## Calculated change in volume per atom, maximum atomic spin moment, gap between filled and empty levels and substitution energy of point defects in crystals that contain nitrogen

The table lists the change in volume per atom, maximum atomic spin moment, gap between filled and empty levels and substitution energy of 7 point defects in crystals that contain nitrogen. All values were calculated with r2SCAN in the unnamed code.

<table>
<tr><th>crystal</th><th>crystal structure</th><th>defect</th><th>change in volume (%)</th><th>max. spin moment of an atom (μB)</th><th>gap between filled and empty levels (eV)</th><th>substitution energy (eV)</th></tr>
<tr><td>SrN6</td><td>Fddd</td><td>Si-doped, cell of 42 atoms</td><td>2.9</td><td>0.21</td><td>0.99</td><td>2.825</td></tr>
<tr><td>TaNO</td><td>C2/m</td><td>Pb-doped, cell of 48 atoms</td><td>1.7</td><td>0.60</td><td>0.71</td><td>8.646</td></tr>
<tr><td>ZrZnN2</td><td>P3m1</td><td>Si-doped, cell of 36 atoms</td><td>2.9</td><td>0.27</td><td>0.53</td><td>4.267</td></tr>
<tr><td>Y3In2N5</td><td>R-3m</td><td>Pb-doped, cell of 30 atoms</td><td>1.9</td><td>0.16</td><td>0.20</td><td>2.377</td></tr>
<tr><td>InN</td><td>wurtzite</td><td>Na-doped, cell of 48 atoms</td><td>0.6</td><td>0.37</td><td>0.00</td><td>3.535</td></tr>
<tr><td>SiGe4SnN8</td><td>I-4</td><td>Al-doped, cell of 28 atoms</td><td>0.2</td><td>0.12</td><td>0.00</td><td>-1.467</td></tr>
<tr><td>YGa2N3</td><td>P3m1</td><td>Zn-doped, cell of 24 atoms</td><td>0.5</td><td>0.18</td><td>0.00</td><td>2.363</td></tr>
</table>

The table shows a link between the two properties. A larger change in volume per atom mostly comes with a larger gap between filled and empty levels. Compare Si-doped ZrZnN2 with Pb-doped TaNO. The change in volume per atom is larger for Si-doped ZrZnN2 (2.9 %) than for Pb-doped TaNO (1.7 %). Still, the gap between filled and empty levels of Si-doped ZrZnN2 is smaller, at 0.53 eV against 0.71 eV. The defects are neutral. Their energies are for atoms exchanged with the pure elements.